# Table: densities of states near the Fermi level for crystals that contain copper

Below are calculated densities of states near the Fermi level for 12 crystals that contain copper. The method throughout is MS2, and the code is GPAW. Keep in mind that the geometries were taken from a PBE relaxation done beforehand. The mean atomic mass is not a calculated result. It follows directly from the formula.

```
crystal     structure  mean atomic mass (u)  DOS within 0.2 eV of the Fermi level (states/eV per atom)
CuHgH2O2        P-4m2                 49.69                                                       0.17
In2NiCu2Au      P-6m2                102.07                                                       0.33
Cu3Pt            Pmmm                 96.43                                                       0.36
In4Cu            Ccce                104.57                                                       0.38
NiCuAgSn       Pmn2_1                 87.20                                                       0.43
NiCuAuSn       Pmn2_1                109.48                                                       0.44
CuPt             R-3m                129.31                                                       0.45
CuO          P4_2/mmc                 39.77                                                       0.54
Cu3Ru            Pmmm                 72.93                                                       0.69
CuO         rock salt                 39.77                                                       0.75
Cu4SeS3          P3m1                 53.67                                                       0.83
Ba2CuTe3          P-6                120.17                                                       0.96
```

Plotting the mean atomic mass against the density of states near the Fermi level for this set gives no clear pattern. No crystal in the table has a density of states near the Fermi level above that of Ba2CuTe3 (0.96 states/eV per atom) or below that of CuHgH2O2 (0.17 states/eV per atom).